### Table of band gaps for crystals that contain silicon

The table lists the band gaps of 17 crystals that contain silicon, calculated with G0W0@PBE in VASP. The structures had been relaxed with PBE before these calculations. Mean atomic masses follow directly from the formulas and are not calculation results.

| crystal | mean atomic mass (u) | band gap (eV) |
|---|---|---|
| SiSn (P3m1) | 73.40 | 0.579 |
| ZrSiO4 (I-4m2) | 30.55 | 5.275 |
| Si5Ge3 (Pm) | 44.79 | 0.992 |
| Hf2TiSiO8 (I-4m2) | 46.74 | 5.970 |
| SiGeSn2C4 (P3m1) | 48.27 | 1.771 |
| Si5Ge6Sn (P-4m2) | 57.91 | 0.717 |
| SiCO4 (Cmmm) | 17.35 | 2.967 |
| V2Co2SiSn (P-4m2) | 61.09 | 0.623 |
| ZrSi3O8 (C222) | 25.29 | 6.570 |
| Si5Ge (P3m1) | 35.51 | 1.061 |
| SiSnC2 (R3m) | 42.70 | 1.487 |
| GeSiC2 (P3m1) | 31.18 | 2.422 |
| SiGe (P6_3mc) | 50.36 | 0.694 |
| SiGe3 (R3m) | 61.49 | 0.782 |
| Si4GeC5 (P3m1) | 24.50 | 2.276 |
| Ti2PdPtSiGe (Pmm2) | 82.99 | 1.073 |
| SiGeO4 (I-4) | 27.45 | 7.700 |

The largest band gap in the table belongs to SiGeO4 (7.700 eV), the smallest band gap to SiSn (0.579 eV). A higher mean atomic mass mostly goes with a smaller band gap, though not in every case. Ti2PdPtSiGe runs against this trend: its mean atomic mass is higher than that of SiGe (82.99 u against 50.36 u), yet its band gap is larger (1.073 eV against 0.694 eV). A further departure occurs for Hf2TiSiO8 and Si4GeC5: although Hf2TiSiO8 has a higher mean atomic mass (46.74 u versus 24.50 u), its band gap (5.970 eV) is larger than that of Si4GeC5 (2.276 eV). Grouping the crystals by whether they contain oxygen gives a mean band gap of 5.696 eV for the 5 that do and 1.206 eV for the others.